Calculated estimated Vickers hardness and entropy at 298 K for crystals that contain germanium

Calculated with PBEsol in Quantum ESPRESSO, the estimated Vickers hardness and entropy at 298 K of 10 crystals that contain germanium are collected in the table below.

```json
[
  {"crystal": "Si4GeC3 (P-43m)", "estimated Vickers hardness (GPa)": 16, "entropy at 298 K (J/(K·mol of atoms))": 13.8},
  {"crystal": "SiGe (zinc blende)", "estimated Vickers hardness (GPa)": 9, "entropy at 298 K (J/(K·mol of atoms))": 25.5},
  {"crystal": "SiGe (Pmma)", "estimated Vickers hardness (GPa)": 8, "entropy at 298 K (J/(K·mol of atoms))": 25.8},
  {"crystal": "GeC (zinc blende)", "estimated Vickers hardness (GPa)": 23, "entropy at 298 K (J/(K·mol of atoms))": 14.4},
  {"crystal": "GeSn (zinc blende)", "estimated Vickers hardness (GPa)": 5, "entropy at 298 K (J/(K·mol of atoms))": 38.5},
  {"crystal": "Si7Ge (P-43m)", "estimated Vickers hardness (GPa)": 9, "entropy at 298 K (J/(K·mol of atoms))": 21.0},
  {"crystal": "GeSiC2 (P-4m2)", "estimated Vickers hardness (GPa)": 25, "entropy at 298 K (J/(K·mol of atoms))": 11.5},
  {"crystal": "SiGe (P-6m2)", "estimated Vickers hardness (GPa)": 8, "entropy at 298 K (J/(K·mol of atoms))": 25.9},
  {"crystal": "SiGe (P-3m1)", "estimated Vickers hardness (GPa)": 8, "entropy at 298 K (J/(K·mol of atoms))": 26.0},
  {"crystal": "Si7Ge (P-4m2)", "estimated Vickers hardness (GPa)": 9, "entropy at 298 K (J/(K·mol of atoms))": 21.0}
]
```

Of all entries, GeSn reaches the highest entropy at 298 K (38.5 J/(K·mol of atoms)) and GeSiC2 the lowest (11.5 J/(K·mol of atoms)). As the entropy at 298 K increases, the estimated Vickers hardness mostly decreases. The tendency fails for GeC and Si4GeC3. Although GeC has the higher entropy at 298 K, 14.4 J/(K·mol of atoms) against 13.8 J/(K·mol of atoms), its estimated Vickers hardness of 23 GPa is higher than the 16 GPa of Si4GeC3. Averaged over the 3 crystals that contain carbon, the entropy at 298 K is 13.2 J/(K·mol of atoms), against 26.2 J/(K·mol of atoms) for the rest.